# Computed defect formation energy and density of states near the Fermi level of selected point defects in crystals that contain nickel

Using GPAW 26.7.0 with PBEsol, the defect formation energy and density of states near the Fermi level of 8 point defects in crystals that contain nickel were calculated, and they are listed in the following table.

```
crystal      crystal structure                                                               defect  defect formation energy (eV)  DOS within 0.4 eV of the Fermi level (states/eV per atom)
Al4NiCuW2               P4/mmm                                         Cu vacancy, cell of 31 atoms                           1.6                                                        0.8
Al3FeCo2Ni2               I4mm                    Co-on-Al antisite (site 1 of 3), cell of 32 atoms                           1.5                                                        0.7
Al2NiRh                 P4/mmm                                  Ni-on-Al antisite, cell of 32 atoms                           1.4                                                        0.5
Co3NiSi8                  Cmmm          Co-on-Si antisite (next to 2 Co and 2 Ni), cell of 24 atoms                           1.4                                                        0.4
Al5Ni2                    C2/m                                  Al-on-Ni antisite, cell of 28 atoms                           2.1                                                        0.3
NiPdSi4                   R-3m                                         Pd vacancy, cell of 23 atoms                           1.9                                                        0.3
Co2NiSi6                 P-3m1           Si vacancy (next to 3 Co, 1 Ni and 6 Si), cell of 35 atoms                           2.5                                                        0.3
CoNiSi4                 P4/mmm  Ni vacancy, −2% biaxial strain in the (001) plane, cell of 23 atoms                           2.7                                                        0.2
```

The Cu vacancy in Al4NiCuW2 has the highest density of states near the Fermi level in the table, 0.8 states/eV per atom, and the Ni vacancy in CoNiSi4 has the lowest, 0.2 states/eV per atom. As a tendency, the density of states near the Fermi level decreases as the defect formation energy increases, so crystals with a higher defect formation energy mostly show a lower density of states near the Fermi level. The Cu vacancy in Al4NiCuW2 and the Co-on-Si antisite in Co3NiSi8 break the pattern. The defect formation energy is 1.6 eV for the Cu vacancy in Al4NiCuW2 and 1.4 eV for the Co-on-Si antisite in Co3NiSi8, yet the density of states near the Fermi level of the Cu vacancy in Al4NiCuW2, 0.8 states/eV per atom, is higher than the 0.4 states/eV per atom of the Co-on-Si antisite in Co3NiSi8. Taking the 4 crystals that contain silicon separately, their mean density of states near the Fermi level is 0.3 states/eV per atom, compared with 0.6 states/eV per atom for the remaining crystals. Only neutral defects are considered, and each energy assumes that atoms are exchanged with the pure elements.